## Minimum direct gap and formation energy for a set of crystals of three elements

Below you will find 14 crystals of three elements, together with their minimum direct gap and formation energy. These numbers were calculated using CP2K 2026.2 and PBE. The mean atomic mass is included for comparison. It follows from the formula rather than from the calculations.

```
crystal  structure  minimum direct gap (eV)  formation energy (eV/atom)  mean atomic mass (u)
Sc4GaN5        R3m                      2.4                      −1.428                 31.96
YTaO4       P2_1/c                      2.8                      −3.275                 55.64
MgTiO3      I4/mcm                      2.2                      −2.699                 24.03
CoAgO2    P6_3/mmc                      0.5                      −0.784                 49.70
Na3AuO       Pm-3m                      1.0                      −0.823                 56.39
NbInO4        P2/c                      3.3                      −2.196                 45.29
Ba2MgS3        P-6                      1.5                      −1.546                 65.86
TiSiO4        R-3m                      3.2                      −2.789                 23.32
HfSiO4       P-6m2                      4.8                      −3.074                 45.10
NbBiO4       I-4m2                      1.9                      −1.941                 60.98
TiCO4        F-43m                      3.7                      −1.948                 20.65
CsReO4    I4_1/amd                      4.4                      −2.003                 63.85
Y4GaN5         R3m                      1.3                      −1.233                 49.54
Zn5Te4S        R3m                      0.4                      −0.486                 86.94
```

In most cases, a crystal whose minimum direct gap is larger has a lower formation energy. Compared with YTaO4, CsReO4 has the larger minimum direct gap (4.4 eV against 2.8 eV), yet its formation energy of −2.003 eV/atom is higher than the −3.275 eV/atom of YTaO4. Comparing TiCO4 with MgTiO3 gives another counter-example. Of the two, TiCO4 has the larger minimum direct gap, 3.7 eV rather than 2.2 eV, and yet the formation energy of TiCO4, −1.948 eV/atom, is higher than the −2.699 eV/atom found for MgTiO3. If we pick out the 10 crystals that contain oxygen, their average minimum direct gap is 2.8 eV. For the others, it is 1.4 eV.